### Substitution energy and maximum gap near the Fermi level of point defects in crystals that contain zinc

Below are 14 point defects in crystals that contain zinc. For each one the table gives the substitution energy and maximum gap near the Fermi level, as calculated with r2SCAN in VASP 6.6.1.

```
crystal,crystal structure,defect,substitution energy (eV),max. gap near the Fermi level (eV)
TiZnO3,R3c,"Cd-doped, cell of 40 atoms",1.0,3.275
ZnS,wurtzite,"Ca-doped, cell of 36 atoms",-1.7,2.748
MgZnSe2,I-42d,"Ag-doped, cell of 32 atoms",3.4,2.148
ZnGa2O4,spinel,"Bi-doped, cell of 28 atoms",4.7,2.096
MgZn2O3,P3m1,"Li-doped, cell of 36 atoms",3.7,1.901
LiZnP,half-Heusler,"Pb-doped, cell of 48 atoms",5.4,1.440
InGaZnO4,R3m,"N-doped, cell of 28 atoms",5.3,1.393
Mg2Zn3O5,R3m,"Ag-doped, cell of 30 atoms",4.1,1.354
Zn3CdTeS3,P3m1,"Cl-doped, cell of 32 atoms",0.3,1.159
ZnCdSeS,R3m,"B-doped, cell of 32 atoms",3.6,1.098
ZnF2,rutile,"Au-doped, cell of 24 atoms",5.6,1.091
SrZn2P2,P-3m1,"Cu-doped, cell of 30 atoms",0.9,0.982
MgZnCd2Te4,Amm2,"Bi-doped, cell of 32 atoms",2.3,0.931
ZnCd5Se3S3,P3m1,"Sb-doped, cell of 36 atoms",2.7,0.888
```

Of all entries, Cd-doped TiZnO3 has the largest maximum gap near the Fermi level at 3.275 eV, and Sb-doped ZnCd5Se3S3 has the smallest maximum gap near the Fermi level at 0.888 eV. There is no obvious link between substitution energy and maximum gap near the Fermi level among these crystals. The 4 crystals that contain cadmium have a mean maximum gap near the Fermi level of 1.019 eV. The rest average 1.843 eV. Every defect is neutral. The energies count atoms as exchanged with the pure elements.